# Results for films that contain mercury: mean nearest-neighbour distance, electron affinity and ionisation energy

We consider 10 films that contain mercury. Their mean nearest-neighbour distance, electron affinity and ionisation energy were computed in the unnamed plane-wave code at the HSE06 level and are listed below.

```
crystal            crystal structure    film  mean nearest-neighbour distance (Å)  electron affinity (eV)  ionisation energy (eV)
ZnCd2Hg2S5(010)                   Cm   4.1 Å                                2.383                     3.7                   6.389
CdHgS2(100)                   Pna2_1  14.3 Å                                2.499                     4.6                   6.273
ZnHgSe2(100)                  Pna2_1   7.2 Å                                2.452                     4.2                   6.077
Cd3Hg2SeS4(100)                I-4m2   6.3 Å                                2.508                     4.1                   5.924
Mg2Zn2HgSe5(100)               I-4m2   6.2 Å                                2.487                     3.7                   5.924
MgHgTe2(110)                   I-42d  13.7 Å                                2.773                     3.8                   5.832
Cd4HgTe4Se(100)                 Imm2   9.1 Å                                2.722                     3.8                   5.799
Mg2CdHgTe4(11-20)               P3m1  11.4 Å                                2.770                     3.7                   5.797
MgZn2Hg2Te5(100)               I-4m2   4.5 Å                                2.657                     3.3                   5.559
HgZnTe2(110)                   I-42d  11.1 Å                                2.671                     3.8                   5.497
```

- At the top of the range lies ZnCd2Hg2S5(010), with an ionisation energy of 6.389 eV. At the bottom lies HgZnTe2(110), with 5.497 eV.
- On the whole, the mean nearest-neighbour distance is smaller where the ionisation energy is higher. This is a tendency, not a law.
- Compare MgHgTe2(110) and MgZn2Hg2Te5(100). The ionisation energy of MgHgTe2(110) is higher, at 5.832 eV against 5.559 eV. Yet its mean nearest-neighbour distance is larger: 2.773 Å against 2.657 Å.
- Mg2CdHgTe4(11-20) and HgZnTe2(110) also run against the tendency. With 5.797 eV, the ionisation energy of Mg2CdHgTe4(11-20) is higher than the 5.497 eV of HgZnTe2(110). The mean nearest-neighbour distance of Mg2CdHgTe4(11-20), at 2.770 Å, is larger than that of HgZnTe2(110), at 2.671 Å.
- We may divide the table into two groups. The 5 crystals that contain tellurium have a mean ionisation energy of 5.697 eV. The others have one of 6.117 eV.